# Films with (110) faces, calculated ionisation energy, band gap, surface energy and electron affinity

For 7 films with (110) faces, ionisation energy, band gap, surface energy and electron affinity were calculated with PBE using Quantum ESPRESSO 7.5 and are tabulated below.

| crystal | crystal structure | film | ionisation energy (eV) | band gap (eV) | surface energy (J/m²) | electron affinity (eV) |
|---|---|---|---|---|---|---|
| Li2O(110) | antifluorite | 11.5 Å | 4.874 | 3.412 | 0.93 | 1.46 |
| CsI(110) | rock salt | 8.3 Å | 4.964 | 3.207 | 0.14 | 1.76 |
| ZrHfO4(110) | I4_1/a | 3.6 Å | 6.203 | 3.748 | 0.81 | 2.46 |
| Sc4AlN5(110) | I4/mmm | 4.5 Å | 3.475 | 0.817 | 1.08 | 2.66 |
| TlI(110) | rock salt | 12.6 Å | 5.321 | 2.094 | 0.13 | 3.23 |
| InP(110) | zinc blende | 8.4 Å | 5.236 | 1.204 | 0.58 | 4.03 |
| AlBAs2(110) | C2/m | 3.5 Å | 4.845 | 0.281 | 0.68 | 4.56 |

In most cases a crystal with a larger electron affinity has a smaller band gap. ZrHfO4(110) is an exception: its electron affinity is larger than that of Li2O(110) (2.46 eV against 1.46 eV), yet its band gap is larger (3.748 eV against 3.412 eV). At 4.56 eV, the electron affinity of AlBAs2(110) is the largest electron affinity in the table. At 1.46 eV, that of Li2O(110) is the smallest electron affinity.